## Crystals that contain barium, with calculated density and mean nearest-neighbour distance

Listed below are 8 crystals that contain barium together with their density and mean nearest-neighbour distance. The values come from PET-MAD-S 1.6 calculations performed in UPET 0.3.1. Of the quantities listed, the mean atomic mass is the one determined by the formula and not by the calculations.

| crystal | structure | mean atomic mass (u) | density (g/cm³) | mean nearest-neighbour distance (Å) |
|---|---|---|---|---|
| BaS2 | I4/mmm | 67 | 3.9 | 2.4931 |
| Ba2ZrS4 | I4/mmm | 71 | 4.2 | 2.6823 |
| Ba2ZnAsN | P2_1/m | 86 | 5.5 | 2.3500 |
| BaPdAs | P-6m2 | 106 | 6.7 | 2.8376 |
| Ba2Ge | Pnma | 116 | 4.9 | 3.3625 |
| BaMg2Bi2 | P-3m1 | 121 | 5.8 | 3.0887 |
| Ba2AuSb | Heusler | 148 | 7.0 | 3.5734 |
| BaPb2 | Pnma | 184 | 7.9 | 3.2736 |

The highest density in the table belongs to BaPb2 (7.9 g/cm³), and the lowest to BaS2 (3.9 g/cm³). The mean atomic masses and densities broadly follow each other: where the mean atomic mass is higher, the density is mostly higher too.

The trend does not hold for Ba2Ge and Ba2ZnAsN. Although the mean atomic mass of Ba2Ge is higher (116 u compared with 86 u), its density of 4.9 g/cm³ is lower than the 5.5 g/cm³ of Ba2ZnAsN. The lower density of Ba2Ge compared with Ba2ZnAsN, despite its heavier atoms, follows from the volume per atom: 38.860 Å³ for Ba2Ge against 25.998 Å³ for Ba2ZnAsN. As density equals mean atomic mass over volume per atom, this fully explains the result.